Calculated band gap, ionisation energy and electron affinity for films with (11-20) faces

Listed here are the band gap, ionisation energy and electron affinity of 8 films with (11-20) faces. All values were obtained from WC calculations run in SIESTA. Structural relaxation was done separately with r2SCAN, and the relaxed structures were used as input.

```
crystal            crystal structure    film  band gap (eV)  ionisation energy (eV)  electron affinity (eV)
In5Sb2AsP2(11-20)                R3m   6.5 Å          0.479                   4.871                     4.4
GaAlN2(11-20)                   P3m1   4.7 Å          1.603                   5.409                     3.8
Al3AsPN(11-20)                  P3m1   3.7 Å          1.654                   5.397                     3.7
Al2GaSb3(11-20)                 P3m1   4.3 Å          1.400                   4.949                     3.5
In2AsP(11-20)                    R3m   4.2 Å          1.769                   5.199                     3.4
LiTaO3(11-20)                    R3c   5.2 Å          3.900                   6.169                     2.3
YAlO3(11-20)                    R-3c   5.3 Å          4.153                   6.243                     2.1
K4HgP2(11-20)                   R-3m  14.0 Å          0.595                   2.074                     1.5
```

On the whole, ionisation energy increases along with band gap: where the band gap is larger, the ionisation energy is usually higher too. A counterexample is given by In2AsP(11-20) and GaAlN2(11-20). Although In2AsP(11-20) has the larger band gap (1.769 eV against 1.603 eV), a lower ionisation energy is obtained for it (5.199 eV against 5.409 eV). A mean band gap of 1.124 eV is obtained for the 4 crystals that contain phosphorus, compared with 2.764 eV for the others. Of all entries, YAlO3(11-20) has the largest band gap, at 4.153 eV, while In5Sb2AsP2(11-20) has the smallest band gap, at 0.479 eV.